Calculations with MACE-MPA-0 in MACE 0.3.16 were carried out for 11 crystals of space group P3m1 that contain arsenic, and the resulting lattice parameter a and formation energy are tabulated below. The mean atomic mass column follows directly from the formula, not from the calculations.

```
crystal      a (Å)  formation energy (eV/atom)  mean atomic mass (u)
SrAl2GaAs   4.2577                       -0.41                 57.25
AlGaIn2As4  4.2121                       -0.31                 78.25
EuZn2AsP    4.1518                       -0.72                 77.72
Al3AsPN     3.6186                       -0.57                 33.47
Al3AsN2     3.2992                       -0.89                 30.65
Y4AlGaAs6   4.3951                       -0.75                 75.16
GaIn5As5P   4.3069                       -0.24                 87.45
In2BAs3     4.0938                        0.15                 77.54
InB2As2P    3.5365                        0.14                 52.88
Ga3BAs4     3.9059                       -0.10                 64.96
AlGa2InAs4  4.1341                       -0.34                 72.62
```

The lattice parameter a ranges from 3.2992 Å for Al3AsN2 to 4.3951 Å for Y4AlGaAs6. Crystals with a higher mean atomic mass tend to have a larger lattice parameter a as well.

This does not hold for In2BAs3 and SrAl2GaAs. The mean atomic mass of In2BAs3 is higher, 77.54 u against 57.25 u, while its lattice parameter a is smaller, 4.0938 Å against 4.2577 Å. A mean lattice parameter a of 4.2020 Å is found for the 6 crystals that contain gallium, compared with 3.7400 Å for the rest.

No statement on whether these crystals can be made is implied by the calculations. Some of them have not been made and exist only on paper.